Table: formation energy and band gap for crystals of space group Pmn2_1

In this table you will find 14 crystals of space group Pmn2_1. I computed their formation energy and band gap with rev-vdW-DF2, running Quantum ESPRESSO.

| crystal | formation energy (eV/atom) | band gap (eV) |
|---|---|---|
| CdPbTe2 | −0.236 | 0.67 |
| SnPbTe2 | −0.353 | 0.38 |
| SnPbTeSe | −0.398 | 0.59 |
| Sn2PF | −0.830 | 0.49 |
| ZrWSe4 | −0.770 | 0.00 |
| WSnSe4 | −0.282 | 0.00 |
| GeSnPI | −0.303 | 0.88 |
| ZnSnTe2 | −0.192 | 0.29 |
| SiPbS2F2 | −1.530 | 1.58 |
| PtWSe4 | −0.238 | 0.00 |
| PbSnS2 | −0.613 | 1.00 |
| ZnPbTe2 | −0.229 | 0.55 |
| W2TeSe3 | −0.405 | 0.83 |
| Ge2BrN | −0.183 | 0.92 |

Knowing the band gap of a crystal in this table tells us little about its formation energy. Of the crystals in the table, 4 contain tungsten. Their mean band gap is 0.21 eV, against 0.73 eV for the remaining ones.